## Computed densities of states near the Fermi level of crystals of space group R-3m

Listed below are 19 crystals of space group R-3m together with their densities of states near the Fermi level. The values come from rSCAN calculations performed in VASP. All calculations start from structures relaxed with PBEsol. The mean atomic mass column follows from the formula of each crystal and is included for reference.

```
crystal	mean atomic mass (u)	DOS within 0.2 eV of the Fermi level (states/eV per atom)
InAu	156	0.333
NbW	138	1.030
PtRu3	125	0.965
Cd2TeSe	108	0.225
TaWC2	97	0.364
MgZrSb2	90	0.291
Hf2Ta2NbC5	87	0.244
TaMoC2	75	0.421
Hf3Ti2N5	70	0.371
Co3Ge2Se2	69	0.650
IrRuSi4	68	0.374
In2Co3S2	67	0.646
TaCrC2	64	0.355
Nb2CO	53	0.264
TiCo	53	0.934
TiRuSi4	44	0.343
ScNbC2	40	0.140
Al3Cu	36	0.392
Al3Ni	35	0.280
```

Within this table, knowing the mean atomic mass of a crystal gives little indication of its density of states near the Fermi level. The series TaCrC2 0.355 states/eV per atom, TaMoC2 0.421 states/eV per atom, TaWC2 0.364 states/eV per atom shows no steady trend in the density of states near the Fermi level as one element moves down its group.